For 12 sulfur vacancies I have computed the outward shift of the neighbours and defect formation energy with PBEsol, using the unnamed code. The results are collected in the table below.

```
crystal      crystal structure                                                                 defect  mean outward shift of neighbours (Å)  defect formation energy (eV)
Zn3Cd2Te2S3                R3m                              S vacancy (site 2 of 3), cell of 29 atoms                                -0.358                          3.06
ZnS                zinc blende                                            S vacancy, cell of 31 atoms                                -0.323                          2.14
AgHgAsS3                    Cc              S vacancy (next to 2 Ag, 1 As and 1 Hg), cell of 35 atoms                                -0.276                          1.66
SiS                          –                                     S vacancy, sheet, cell of 47 atoms                                -0.193                          1.16
PtS                   P4_2/mmc  S vacancy, −0.75% biaxial strain in the (001) plane, cell of 31 atoms                                -0.133                          3.68
Mg2TeS                    P3m1                                            S vacancy, cell of 35 atoms                                -0.113                          4.10
SnS2                         –                                     S vacancy, sheet, cell of 35 atoms                                 0.090                          1.13
Sn2TeS3                   R-3m                                            S vacancy, cell of 23 atoms                                 0.101                          1.22
CoNi2S4                 spinel                                            S vacancy, cell of 27 atoms                                 0.105                          2.25
Zr2HfTaS8                    –                       S vacancy (site 2 of 4), sheet, cell of 23 atoms                                 0.363                          2.89
BaZrS3                    Pnma                             S vacancy (next to 1 Zr), cell of 39 atoms                                 0.370                          3.13
ZrHf2SeS5                    –                       S vacancy (site 1 of 3), sheet, cell of 35 atoms                                 0.393                          3.18
```

The defect formation energy gives little indication of the outward shift of the neighbours here. The two do not appear to be related in any clear way. No crystal in the table exceeds the S vacancy in ZrHf2SeS5 in outward shift of the neighbours (0.393 Å), and none falls below the S vacancy in Zn3Cd2Te2S3 (-0.358 Å). Among the crystals that contain zirconium, of which there are 3, the outward shift of the neighbours averages 0.375 Å, while among the rest it averages -0.122 Å.